Computed defect formation energy and density of states near the Fermi level of silicon vacancies

The values of defect formation energy and density of states near the Fermi level in the table come from PBEsol calculations in GPAW on 12 silicon vacancies.

| crystal | crystal structure | defect | defect formation energy (eV) | DOS within 0.4 eV of the Fermi level (states/eV per atom) |
|---|---|---|---|---|
| SrTiSi2 | Pmc2_1 | Si vacancy (4-fold site), cell of 31 atoms | 1.22 | 0.841 |
| Ta2Si | I4/mcm | Si vacancy, cell of 23 atoms | 1.82 | 0.684 |
| Ti3TaSi4 | Pmmm | Si vacancy (site 2 of 2), cell of 31 atoms | 2.25 | 0.650 |
| Zr3Cu4Si2 | P-62m | Si vacancy, cell of 26 atoms | 3.56 | 0.532 |
| W2Mo2Si7Ge | Pm | Si vacancy (site 1 of 7), cell of 23 atoms | 2.85 | 0.382 |
| Ni4SiGe3 | Pm | Si vacancy, cell of 31 atoms | 2.37 | 0.332 |
| CaSi2 | CdI2 type | Si vacancy, cell of 26 atoms | 0.45 | 0.318 |
| SiP2 | Pa-3 | Si vacancy, cell of 23 atoms | 2.52 | 0.313 |
| WMoSi4 | Cmmm | Si vacancy (next to 3 Mo, 5 Si and 2 W), cell of 35 atoms | 3.10 | 0.307 |
| Co2NiSi6 | P-3m1 | Si vacancy (next to 4 Co), cell of 35 atoms | 2.76 | 0.297 |
| ZrTiSi4 | Amm2 | Si vacancy (site 2 of 4), cell of 29 atoms | 1.20 | 0.295 |
| Be2Si2As3P | Pm | Si vacancy (next to 3 As and 1 P), cell of 31 atoms | 2.39 | 0.242 |

The density of states near the Fermi level does not follow the defect formation energy in any clear way here. The Si vacancy in SrTiSi2 and the Si vacancy in ZrTiSi4 have nearly the same defect formation energy (1.22 eV and 1.20 eV) but clearly different values of the density of states near the Fermi level (0.841 states/eV per atom and 0.295 states/eV per atom). All defects here carry no charge. Their energies assume that atoms are exchanged with the pure elements.